The table below lists the transverse speed of sound, shear modulus, maximum zone-centre phonon frequency without LO shift and Poisson's ratio of 6 crystals that contain arsenic, as calculated with revPBE in SIESTA.

```
crystal     structure  transverse speed of sound (km/s)  shear modulus (GPa)  max. phonon at Γ, no LO shift (cm⁻¹)  Poisson's ratio
Al3SbAs2         Imm2                              3.11                 35.9                                340.51             0.24
Al3As2P          P3m1                              3.69                 42.7                                420.47             0.25
CsHg4As3       P4/mmm                              0.98                  8.2                                137.13             0.34
GaAs      zinc blende                              2.86                 39.4                                248.42             0.22
InAs      zinc blende                              2.19                 24.6                                202.82             0.28
Al3Sb2As         Imm2                              2.89                 32.5                                331.38             0.24
```

At 3.69 km/s, the transverse speed of sound of Al3As2P is the highest in this set. That of CsHg4As3, at 0.98 km/s, is the lowest. In this table, sorting by maximum zone-centre phonon frequency without LO shift and sorting by transverse speed of sound produce identical orders. Averaged over the 3 crystals that contain aluminium, the transverse speed of sound is 3.23 km/s. For the others, the average is 2.01 km/s.